**Elastic constant C44, transverse speed of sound, elastic constant C11 and Young's modulus of crystals of space group Fm-3m**

Each row is one of 14 crystals of space group Fm-3m, and the columns give its elastic constant C44, transverse speed of sound, elastic constant C11 and Young's modulus as calculated with MACE-MPA-0 using MACE 0.3.16.

| crystal | C44 (GPa) | transverse speed of sound (km/s) | C11 (GPa) | Young's modulus (GPa) |
|---|---|---|---|---|
| Cs2SnCl6 | 5.41 | 1.4 | 18 | 15 |
| PrMg3 | 35.10 | 2.7 | 61 | 64 |
| Ba2RuBiO6 | 35.35 | 2.6 | 222 | 127 |
| Cd2MoSiO6 | 47.01 | 2.7 | 266 | 135 |
| NaScZr2O6 | 47.23 | 4.2 | 321 | 183 |
| Ba2CaWO6 | 53.12 | 3.1 | 205 | 153 |
| K2ZrRuO6 | 56.78 | 4.1 | 291 | 191 |
| Ba2InOsO6 | 65.52 | 2.9 | 219 | 168 |
| Ba2HfPbO6 | 68.69 | 3.0 | 242 | 185 |
| Sr2HfFeO6 | 72.97 | 3.1 | 168 | 152 |
| Sr2ZrSnO6 | 73.32 | 3.9 | 292 | 215 |
| Ba2HfRuO6 | 80.11 | 3.3 | 290 | 218 |
| Co21Ni2B6 | 102.99 | 3.4 | 346 | 255 |
| MnCo6Pt | 132.02 | 3.0 | 251 | 244 |

The highest transverse speed of sound in the table belongs to NaScZr2O6 (4.2 km/s), the lowest to Cs2SnCl6 (1.4 km/s). Compare the elastic constant C11 and transverse speed of sound columns: a higher elastic constant C11 tends to go with a higher transverse speed of sound. One pair that goes against it is Cd2MoSiO6 (elastic constant C11 266 GPa, transverse speed of sound 2.7 km/s) and Ba2CaWO6 (elastic constant C11 205 GPa, transverse speed of sound 3.1 km/s). Cd2MoSiO6 has the higher elastic constant C11, yet its transverse speed of sound is lower. Take the 3 crystals that contain zirconium. Their mean transverse speed of sound is 4.1 km/s, against 2.8 km/s for the others.